Crystals that contain boron: computed band gap, effective electron mass and mean nearest-neighbour distance

For 9 crystals that contain boron, the band gap, effective electron mass and mean nearest-neighbour distance were computed with PBE in CP2K. The table shows them. For completeness: the mean atomic mass is derived from the formula alone. The band gaps from PBE are usually smaller than measured band gaps.

\begin{tabular}{lrrrr}
\hline
crystal & band gap (eV) & mean atomic mass (u) & electron mass (mₑ) & mean nearest-neighbour distance (Å) \\
\hline
AlBN2 (P3m1) & 4.3 & 16.45 & 0.5 & 1.6503 \\
B3SbAsP (P3m1) & 0.6 & 43.35 & 0.3 & 2.0612 \\
AlInB2P4 (Amm2) & 0.4 & 35.91 & 0.5 & 2.1532 \\
Sc2InBN4 (R-3m) & 1.3 & 33.95 & 0.6 & 2.1579 \\
AlB3P2N2 (R3m) & 0.9 & 18.67 & 0.4 & 1.8067 \\
Ba3GeSnB6O16 (P1) & 3.2 & 34.23 & 0.8 & 1.6240 \\
Sc3AlB2N6 (Cm) & 1.7 & 22.29 & 1.9 & 1.7168 \\
InBN2 (R-3m) & 0.3 & 38.41 & 0.8 & 2.0143 \\
GaInBN3 (P3m1) & 0.7 & 39.56 & 0.2 & 1.7952 \\
\hline
\end{tabular}

The band gap ranges from 0.3 eV for InBN2 to 4.3 eV for AlBN2. There is a tendency for the band gap to be smaller in crystals whose mean atomic mass is higher. An exception is Ba3GeSnB6O16: its mean atomic mass is higher than that of AlB3P2N2 (34.23 u against 18.67 u), yet its band gap is larger (3.2 eV against 0.9 eV). Sc2InBN4 and Ba3GeSnB6O16 show that a similar mean atomic mass need not mean a similar band gap: 33.95 u and 34.23 u, but 1.3 eV and 3.2 eV.